For 7 crystals of space group I-42d that contain sulfur, the table gives volume per atom, lattice parameter c and formation energy. The values come from LDA calculations run in VASP. The mean atomic mass follows directly from each formula and is not a result of the calculations.

| crystal | volume per atom (Å³) | mean atomic mass (u) | c (Å) | formation energy (eV/atom) |
|---|---|---|---|---|
| B2CS | 8.560 | 16.4 | 8.1305 | -0.28 |
| Mg2SO | 16.716 | 24.2 | 7.1017 | -2.09 |
| SiS2 | 20.773 | 30.7 | 8.6506 | -0.74 |
| CuBS2 | 13.483 | 34.6 | 8.9786 | -0.51 |
| Ga2SiS | 20.760 | 49.9 | 11.0873 | -0.30 |
| AgGaS2 | 20.321 | 60.4 | 10.4320 | -0.59 |
| AuBS2 | 15.309 | 68.0 | 8.9309 | -0.21 |

The largest lattice parameter c in the table belongs to Ga2SiS, at 11.0873 Å, and the smallest to Mg2SO, at 7.1017 Å. Crystals with a larger lattice parameter c mostly have a higher mean atomic mass as well. Ga2SiS and AuBS2 go against this: Ga2SiS has the larger lattice parameter c of the two (11.0873 Å against 8.9309 Å), yet its mean atomic mass is lower, 49.9 u against 68.0 u. Similar lattice parameters c (8.9786 Å for CuBS2, 8.9309 Å for AuBS2) do not bring similar mean atomic masses here: 34.6 u against 68.0 u.